Calculations with PBE in the unnamed plane-wave code gave the distance to the site's neighbours, gap between filled and empty levels, maximum atomic spin moment and change in volume per atom of 8 point defects in crystals that contain manganese, which are collected in the table below.

| crystal | crystal structure | defect | mean distance to neighbours (Å) | gap between filled and empty levels (eV) | max. spin moment of an atom (μB) | change in volume (%) |
|---|---|---|---|---|---|---|
| MnO2 | P4_2nm | P-doped, cell of 36 atoms | 1.64 | 0.000 | 2.90 | 6.649 |
| V2Mn2O7 | C2/m | Cu-doped, cell of 33 atoms | 2.31 | 0.000 | 3.68 | 3.853 |
| Mn3O4 | I4_1/amd | S-doped, cell of 28 atoms | 2.30 | 0.000 | 3.93 | 3.855 |
| Cs2MnTe2 | C2/c | Ag-doped, cell of 30 atoms | 2.88 | 0.000 | 4.10 | 0.602 |
| MnCd2S3 | P3m1 | P-doped, cell of 24 atoms | 2.45 | 0.000 | 4.07 | -0.580 |
| MnZn2Te3 | Imm2 | Bi-doped, cell of 36 atoms | 2.75 | 0.000 | 4.16 | 0.180 |
| Rb2MnS2 | Ibam | Bi-doped, cell of 30 atoms | 2.85 | 0.471 | 4.08 | 4.020 |
| MnAlO3 | P-1 | N-doped, cell of 30 atoms | 1.91 | 0.661 | 3.09 | -1.041 |

A larger maximum atomic spin moment was usually found in the crystals whose distance to the site's neighbours was larger. One exception was Cu-doped V2Mn2O7, whose distance to the site's neighbours of 2.31 Å was larger than the 2.30 Å of S-doped Mn3O4, while its maximum atomic spin moment, 3.68 μB, was smaller than that of S-doped Mn3O4, 3.93 μB.